**Computed values of surface energy and mean nearest-neighbour distance in films with (11-20) faces**

The table lists surface energy and mean nearest-neighbour distance for 13 films with (11-20) faces. All values were calculated with PET-OMAD-S in UPET.

| crystal | crystal structure | film | surface energy (J/m²) | mean nearest-neighbour distance (Å) |
|---|---|---|---|---|
| Li5Mg(11-20) | P-6m2 | 4.6 Å | 0.5 | 2.95 |
| Pb2TeSe(11-20) | R-3m | 8.9 Å | 0.3 | 2.91 |
| Hg5Te3Se2(11-20) | R3m | 6.8 Å | 0.2 | 2.68 |
| AlGa3Sb4(11-20) | P3m1 | 6.5 Å | 0.5 | 2.63 |
| LuYPCl(11-20) | R3m | 3.9 Å | 0.9 | 2.60 |
| TaNbP2(11-20) | P-6m2 | 8.2 Å | 2.5 | 2.48 |
| GaAs(11-20) | wurtzite | 6.1 Å | 0.6 | 2.43 |
| Al3GaAs3P(11-20) | R3m | 4.0 Å | 0.7 | 2.37 |
| TaMoCN(11-20) | P-6m2 | 5.4 Å | 1.4 | 2.09 |
| Al2CS(11-20) | R3m | 5.2 Å | 1.4 | 1.99 |
| B3SbP2(11-20) | P3m1 | 6.8 Å | 1.4 | 1.96 |
| Al4C3(11-20) | R-3m | 5.0 Å | 2.1 | 1.95 |
| VSiC2(11-20) | R3m | 9.3 Å | 2.3 | 1.86 |

Of all crystals in the table, TaNbP2(11-20) has the highest surface energy, with 2.5 J/m². Hg5Te3Se2(11-20) has the lowest, with 0.2 J/m². Sorting by surface energy gives a rough picture of the mean nearest-neighbour distance. Crystals with a higher surface energy mostly have a smaller mean nearest-neighbour distance. The tendency does not hold for every pair. For TaNbP2(11-20), the surface energy is higher than for Al2CS(11-20) (2.5 J/m² and 1.4 J/m²), but the mean nearest-neighbour distance is larger (2.48 Å and 1.99 Å). A further exception concerns Li5Mg(11-20) and Hg5Te3Se2(11-20). Of the two, Li5Mg(11-20) has the higher surface energy: 0.5 J/m² compared with 0.2 J/m². Yet the mean nearest-neighbour distance of Li5Mg(11-20) is larger than that of Hg5Te3Se2(11-20): 2.95 Å compared with 2.68 Å.